For 8 crystals that contain copper, density, formation energy and mean nearest-neighbour distance were calculated with MACE-MPA-0, using MACE. The results are collected below. Mean atomic masses are taken from the formulas, not from the calculations.

```
crystal            density (g/cm³)  formation energy (eV/atom)  mean atomic mass (u)  mean nearest-neighbour distance (Å)
LiCuO2 (P3m1)                  4.3                      -1.109                 25.62                                1.954
AlCuO2 (Pna2_1)                4.5                      -2.018                 30.63                                1.862
AlNiCu (Cm)                    6.7                      -0.280                 49.74                                2.470
Al3Cu3Ru2 (P-6m2)              6.7                      -0.146                 59.22                                2.475
CoCuSn2 (P-3m1)                8.3                      -0.025                 89.97                                2.572
ZnCu7 (P2/m)                   8.6                      -0.024                 63.78                                2.571
NiCu (Fdd2)                    8.9                       0.038                 61.12                                2.498
Ni2CuSn (F-43m)                9.3                      -0.048                 74.91                                2.590
```

The formation energy ranges from -2.018 eV/atom for AlCuO2 to 0.038 eV/atom for NiCu. Most crystals with a higher density also have a higher formation energy, with some exceptions. Compare Ni2CuSn and ZnCu7. With 9.3 g/cm³, the density of Ni2CuSn is higher than the 8.6 g/cm³ of ZnCu7, yet its formation energy, -0.048 eV/atom, is lower than -0.024 eV/atom.